The density of states near the Fermi level and work function in this table belong to 19 films with (100) faces that contain aluminium and result from calculations with PBEsol in VASP 6.6.1.

| crystal | crystal structure | film | DOS within 0.2 eV of the Fermi level (states/eV per atom) | work function (eV) |
|---|---|---|---|---|
| V2Al5(100) | P4/mbm | 4.5 Å | 1.41 | 4.20 |
| Al3CoRu2(100) | Cmmm | 6.2 Å | 1.03 | 4.82 |
| Ti3AlGaGe(100) | – | 8 Å, Ge at the surface | 1.01 | 3.96 |
| ScTaAl2(100) | Pmn2_1 | 5.7 Å | 0.90 | 3.52 |
| LaAl2Pd2(100) | P4/nmm | 8.8 Å | 0.73 | 3.92 |
| AlFe2B2(100) | Cmmm | 7.2 Å | 0.69 | 4.93 |
| Sr2AlPd2(100) | Fdd2 | 5.1 Å | 0.61 | 2.89 |
| Al4Ni3Pt(100) | Cmmm | 8.7 Å | 0.50 | 4.27 |
| Al2Ni(100) | C2/m | 12.6 Å | 0.46 | 4.46 |
| Al3CoNi2(100) | Cmmm | 8.1 Å | 0.44 | 4.86 |
| Al5Ga(100) | C2/m | 6.0 Å | 0.42 | 4.47 |
| Zn2Al10Cd3(100) | – | 7 Å, Zn at the surface | 0.41 | 4.23 |
| TaAl3(100) | I4/mmm | 11.5 Å | 0.40 | 4.41 |
| Al4Ag3(100) | C2/m | 11.4 Å | 0.39 | 4.17 |
| AlB2PN2(100) | Imm2 | 3.8 Å | 0.38 | 5.30 |
| Al2Cu3(100) | C2/m | 7.1 Å | 0.34 | 4.46 |
| Al5CoNi2Rh2(100) | C2/m | 5.9 Å | 0.31 | 4.26 |
| Sr5Al12In8(100) | – | 11 Å, In at the surface | 0.29 | 3.87 |
| AlGa2Bi3(100) | I-4m2 | 6.7 Å | 0.19 | 4.41 |

The work function ranges from 2.89 eV for Sr2AlPd2(100) up to 5.30 eV for AlB2PN2(100). The density of states near the Fermi level and the work function show no clear relation in this table.